Using VASP 6.6.1 and PBEsol, we calculated the defect formation energy, maximum shift of a host atom, outward shift of the neighbours and gap between filled and empty levels for 13 point defects in crystals that contain oxygen, and the table shows the results.

```
crystal     crystal structure                                             defect  defect formation energy (eV)  max. shift of a host atom (Å)  mean outward shift of neighbours (Å)  gap between filled and empty levels (eV)
In2O3                    Ia-3         In vacancy (site 1 of 2), cell of 39 atoms                           9.2                            0.2                                   0.2                                      0.00
GaBO3                    R-3c                        B vacancy, cell of 39 atoms                          10.5                            0.0                                   0.0                                      0.22
Mg2ZnO3                    Cc                       Zn vacancy, cell of 35 atoms                           6.3                            0.3                                   0.2                                      0.00
MgZnO2                  P-4m2                       Mg vacancy, cell of 31 atoms                           8.4                            0.2                                   0.2                                      0.00
LaAlO3                   Imma          O vacancy (site 1 of 2), cell of 39 atoms                           6.4                            0.1                                   0.0                                      1.23
HfTi3O8                  C222  Hf-on-Ti antisite (site 2 of 2), cell of 36 atoms                          -1.2                            0.1                                   0.1                                      2.27
W3MoO12                  P4mm          W vacancy (site 2 of 3), cell of 31 atoms                          19.1                            0.3                                   0.1                                      0.00
GaInO3                    R-3                Ga-on-In antisite, cell of 40 atoms                          -0.5                            0.2                                  -0.1                                      1.62
NaLiTaNbO6                 R3                Li-on-Na antisite, cell of 40 atoms                          -0.3                            0.1                                  -0.1                                      3.20
InGaZnO4                  R3m                       Zn vacancy, cell of 27 atoms                           6.1                            0.2                                   0.2                                      0.00
Li3AlGa2O6               C2/m                Al-on-Ga antisite, cell of 36 atoms                          -3.0                            0.1                                  -0.1                                      4.56
ZrSiO4               I4_1/amd                Si-on-Zr antisite, cell of 36 atoms                           6.6                            0.3                                   0.0                                      3.19
GaCuO2               P6_3/mmc                       Cu vacancy, cell of 31 atoms                           1.2                            0.1                                   0.0                                      0.00
```

There is a clear tendency here for a larger outward shift of the neighbours to come with a smaller gap between filled and empty levels. The trend does not hold for the Hf-on-Ti antisite in HfTi3O8 and the B vacancy in GaBO3. With 0.1 Å against 0.0 Å, the Hf-on-Ti antisite in HfTi3O8 is the one whose outward shift of the neighbours is larger, but its gap between filled and empty levels is larger (2.27 eV against 0.22 eV). Split the table in two. The 3 crystals that contain zinc average 0.00 eV in gap between filled and empty levels, the others 1.63 eV.